**Table of volume per atom, density and formation energy for crystals that contain phosphorus**

The values below are calculated, not measured. They give the volume per atom, density and formation energy of 9 crystals that contain phosphorus, from WC runs in SIESTA 5.4.2. Unlike the other columns, the mean atomic mass follows directly from the formula.

```
crystal            mean atomic mass (u)  volume per atom (Å³)  density (g/cm³)  formation energy (eV/atom)
In8Sb6AsP (Imm2)                  109.7                33.122             5.50                      -0.084
GaIn3SbP3 (Pmm2)                   78.6                26.309             4.96                      -0.151
Al7Sb2As2P3 (R3m)                  48.2                23.844             3.36                      -0.377
Al5InAs5P (Cm)                     54.6                23.663             3.83                      -0.439
Mg3As2P4 (P-43m)                   38.5                22.662             2.82                      -0.075
Ga3As2P (Pmm2)                     65.0                22.200             4.86                      -0.342
TaNbP2O10 (P4mm)                   35.4                11.892             4.94                      -2.543
BP (wurtzite)                      20.9                11.821             2.93                      -0.451
GaBPN (Pmn2_1)                     31.4                11.794             4.42                      -0.561
```

Of all crystals here, In8Sb6AsP has the largest volume per atom. Its value is 33.122 Å³. The smallest volume per atom belongs to GaBPN, with 11.794 Å³. Crystals with a larger volume per atom mostly have a higher mean atomic mass as well. There are exceptions. Among the departures from this tendency is Al7Sb2As2P3. Its volume per atom of 23.844 Å³ exceeds the 22.200 Å³ of Ga3As2P, whereas its mean atomic mass (48.2 u) is lower than the 65.0 u found for Ga3As2P. Group the crystals that contain antimony. There are 3 of them, with a mean volume per atom of 27.758 Å³. The others average 17.339 Å³.